The table below lists 8 crystals of space group Fm-3m with their Grüneisen parameter, heat capacity at 300 K, bulk modulus and linear thermal expansion coefficient at 300 K, all calculated with r2SCAN in VASP.

| crystal | Grüneisen parameter at 300 K | isobaric heat capacity at 300 K (J/(K·mol of atoms)) | bulk modulus (GPa) | linear thermal expansion at 300 K (×10⁻⁶/K) |
|---|---|---|---|---|
| VMo3 | 1.545 | 23.29 | 257.29 | 5 |
| VCr3 | 1.552 | 22.30 | 263.89 | 6 |
| V3Mo | 1.615 | 24.11 | 213.40 | 7 |
| V3Cr | 1.620 | 23.92 | 214.74 | 8 |
| Ba2TiNbO6 | 1.762 | 20.76 | 179.01 | 8 |
| Ba2NbAlO6 | 1.773 | 19.98 | 175.90 | 9 |
| Ba2HfTiO6 | 1.806 | 20.75 | 177.81 | 8 |
| Ba2ZrTiO6 | 1.900 | 20.87 | 171.80 | 9 |

For the bulk modulus, the range runs from 171.80 GPa for Ba2ZrTiO6 up to 263.89 GPa for VCr3. There is a tendency for a larger Grüneisen parameter to come with a lower bulk modulus, with some exceptions. The trend does not hold for VCr3 and VMo3. The Grüneisen parameter is 1.552 for VCr3 and 1.545 for VMo3, while the bulk modulus is 263.89 GPa for VCr3, which is higher than the 257.29 GPa of VMo3. Among the 4 crystals that contain vanadium, the mean bulk modulus comes to 237.33 GPa. The other crystals reach a mean of 176.13 GPa.